**Maximum atomic spin moment and gap between filled and empty levels for a set of point defects in crystals that contain aluminium**

We calculated the maximum atomic spin moment and gap between filled and empty levels of 13 point defects in crystals that contain aluminium with PBE0, using the unnamed code, and collected the results in the table below. The geometries come from an earlier relaxation with r2SCAN.

```
crystal     crystal structure                                      defect  max. spin moment of an atom (μB)  gap between filled and empty levels (eV)
LaYAl2O6                  R32                  Pb-doped, cell of 40 atoms                             0.161                                      1.99
YSc3AlN5                   Cm                  Mn-doped, cell of 30 atoms                             3.507                                      1.97
AlGa2In3N6               P3m1                  Fe-doped, cell of 36 atoms                             3.760                                      1.89
YAlO3                     R32            Y interstitial, cell of 41 atoms                             0.131                                      1.82
AlBN2                  Pmc2_1                  Pb-doped, cell of 32 atoms                             0.194                                      1.78
ScAlO3                    R3c                                      25% Pb                             0.158                                      1.75
ScAlN2                 Pna2_1                Al vacancy, cell of 31 atoms                             0.533                                      1.69
Al2GaInN4                  Cm  Ga vacancy (site 2 of 2), cell of 31 atoms                             0.567                                      1.06
AlGa4InP6                  R3                  Pb-doped, cell of 24 atoms                             0.130                                      0.67
InAlN2                  I-42d                In vacancy, cell of 31 atoms                             0.175                                      0.00
Al2CoO4                spinel                Co vacancy, cell of 55 atoms                             2.865                                      0.00
GaAlN2                   P3m1                                    8.33% Zn                             0.236                                      0.00
ZnAlGaO4                 Imma                  Au-doped, cell of 28 atoms                             0.400                                      0.00
```

- A good pair to compare is Pb-doped LaYAl2O6 and Mn-doped YSc3AlN5. Their gaps between filled and empty levels are close, at 1.99 eV and 1.97 eV, while their maximum atomic spin moments are well apart, at 0.161 μB and 3.507 μB.
- In this table there is no clear relation between the gap between filled and empty levels and the maximum atomic spin moment.
- On average, the gap between filled and empty levels is 1.93 eV for the 3 crystals that contain yttrium and 0.88 eV for all others.